### Calculated density of states at the Fermi level and shear modulus, elemental crystals

The table lists the density of states at the Fermi level and shear modulus of 7 elemental crystals. All values were calculated with PBE in the unnamed code.

| crystal | DOS at the Fermi level (states/eV per atom) | shear modulus (GPa) |
|---|---|---|
| Fe (fcc) | 1.402 | 146.8 |
| Sn (diamond) | 0.080 | 20.5 |
| Cu (fcc) | 0.308 | 51.6 |
| Fe (bcc) | 1.001 | 87.8 |
| Ta (bcc) | 1.310 | 68.0 |
| Co (fcc) | 1.224 | 103.2 |
| Rh (fcc) | 1.352 | 155.4 |

A higher shear modulus tended to go with a higher density of states at the Fermi level in this table. Not every pair followed it. Fe (bcc) had a higher shear modulus than Ta (87.8 GPa against 68.0 GPa), but a density of states at the Fermi level of 1.001 states/eV per atom, which was lower than the 1.310 states/eV per atom of Ta. Of all entries, Rh had the highest shear modulus, at 155.4 GPa, and Sn the lowest, at 20.5 GPa. The 4 crystals that have the fcc structure averaged 114.2 GPa in shear modulus, while all other crystals averaged 58.8 GPa.